## Computed mean nearest-neighbour distance, density and density of states near the Fermi level for crystals of three elements

The table holds 13 crystals of three elements. It lists their mean nearest-neighbour distance, density and density of states near the Fermi level. The unnamed code was used to compute these with r2SCAN.

| crystal | structure | mean nearest-neighbour distance (Å) | density (g/cm³) | DOS within 0.2 eV of the Fermi level (states/eV per atom) |
|---|---|---|---|---|
| NbWMo | P3m1 | 2.7622 | 12.589 | 0.46 |
| Ta6C2N | P312 | 2.1675 | 15.243 | 0.29 |
| Sc2AlCo | P4/mmm | 2.7925 | 4.133 | 0.46 |
| Cu2PdSn | P-6m2 | 2.4939 | 8.734 | 0.44 |
| LaIrSi3 | I4mm | 2.5408 | 7.604 | 0.30 |
| Pt4GeS5 | R-3m | 2.5136 | 10.386 | 0.43 |
| Ga2Ni2N | P4/mmm | 2.0930 | 7.410 | 0.49 |
| MoGeC2 | P3m1 | 1.9826 | 6.448 | 0.42 |
| NbAl2Ru3 | P-3m1 | 2.6029 | 8.810 | 0.43 |
| In4PN3 | P3m1 | 2.2088 | 6.209 | 0.08 |
| GeSn3C2 | I-4m2 | 2.2645 | 6.317 | 0.28 |
| NbMoN2 | Pmm2 | 2.2015 | 8.615 | 0.39 |
| W2MoSi6 | Fmmm | 2.5858 | 8.705 | 0.07 |

In this table, the mean nearest-neighbour distance and the density of states near the Fermi level show no clear relation. Sc2AlCo has the largest mean nearest-neighbour distance in the table, at 2.7925 Å. MoGeC2 has the smallest, at 1.9826 Å. Compare NbAl2Ru3 with W2MoSi6. Their mean nearest-neighbour distances are close, 2.6029 Å and 2.5858 Å. Their densities of states near the Fermi level are not, 0.43 states/eV per atom and 0.07 states/eV per atom.